### Table of density of states near the Fermi level, volume per atom and density, crystals that contain silicon

For 11 crystals that contain silicon I calculated density of states near the Fermi level, volume per atom and density with vdW-DF-cx. The runs were done in SIESTA, and the results are in the table.

\begin{tabular}{lrrrr}
\hline
crystal & structure & DOS within 0.2 eV of the Fermi level (states/eV per atom) & volume per atom (Å³) & density (g/cm³) \\
\hline
Ti2NbMoSi4 & Pmm2 & 0.49 & 14.90 & 5.53 \\
Mg4SiPb & R3m & 0.34 & 23.99 & 3.84 \\
NaAlSi & P4/nmm & 0.13 & 20.93 & 2.06 \\
HfTiTa2Si4 & R3m & 0.59 & 17.23 & 8.44 \\
NiPtSi2 & Pmn2\_1 & 0.28 & 13.73 & 9.37 \\
PdPt3Si2Ge2 & Pm & 0.26 & 15.87 & 11.68 \\
ZrSi & Cmmm & 0.46 & 17.77 & 5.57 \\
Ti3TaSi3Ge & Pm & 0.60 & 15.15 & 6.60 \\
WSiC2 & P-4m2 & 0.48 & 11.97 & 8.18 \\
Si6PbC & P1 & 0.19 & 19.12 & 4.21 \\
CoPtIr2Si4 & Pm & 0.27 & 13.92 & 11.19 \\
\hline
\end{tabular}

The highest density in the table belongs to PdPt3Si2Ge2 (11.68 g/cm³), the lowest to NaAlSi (2.06 g/cm³). As volume per atom goes up, density mostly goes down: entries with a larger volume per atom usually show a lower density. PdPt3Si2Ge2 goes against this: its volume per atom is larger than that of WSiC2 (15.87 Å³ against 11.97 Å³), yet its density is higher (11.68 g/cm³ against 8.18 g/cm³). PdPt3Si2Ge2 has the larger volume per atom but is still denser than WSiC2, because its atoms are heavier on average: 111.6 u against 59.0 u. Density is mean atomic mass over volume per atom, and the mass difference outweighs the volume difference. The 3 crystals that contain platinum have a mean density of 10.75 g/cm³, the rest a mean of 5.55 g/cm³.